Table of minimum optical phonon frequency and mean nearest-neighbour distance: crystals of space group Cmcm

UPET calculations with PET-OMat-S gave the minimum optical phonon frequency and mean nearest-neighbour distance of the 10 crystals of space group Cmcm set out in the table. No calculation was needed for the mean atomic mass, which is fixed by the formula.

| crystal | min. optical phonon at Γ (cm⁻¹) | mean nearest-neighbour distance (Å) | mean atomic mass (u) |
|---|---|---|---|
| NaHO | -160.48 | 1.4265 | 13 |
| MnSO4 | 96.09 | 1.5951 | 25 |
| ZrGeH3 | -193.66 | 1.9108 | 33 |
| Sc2AlN3 | -58.12 | 2.0974 | 26 |
| SrPdS2O | -129.61 | 2.2212 | 55 |
| Li2CuP | 90.02 | 2.4080 | 27 |
| BiSbSe4 | -41.62 | 2.5623 | 108 |
| CsCu2Br3 | -45.04 | 2.6930 | 83 |
| YSi | 141.69 | 2.7294 | 58 |
| LiSb2 | -67.55 | 3.0194 | 83 |

Taken across the table, the crystals with the larger mean nearest-neighbour distance mostly show the higher mean atomic mass too. YSi goes against this: its mean nearest-neighbour distance is larger than that of BiSbSe4 (2.7294 Å against 2.5623 Å), yet its mean atomic mass is lower (58 u against 108 u). In the table below, any negative phonon frequency is an imaginary one. Where one appears, the structure is not stable as it stands.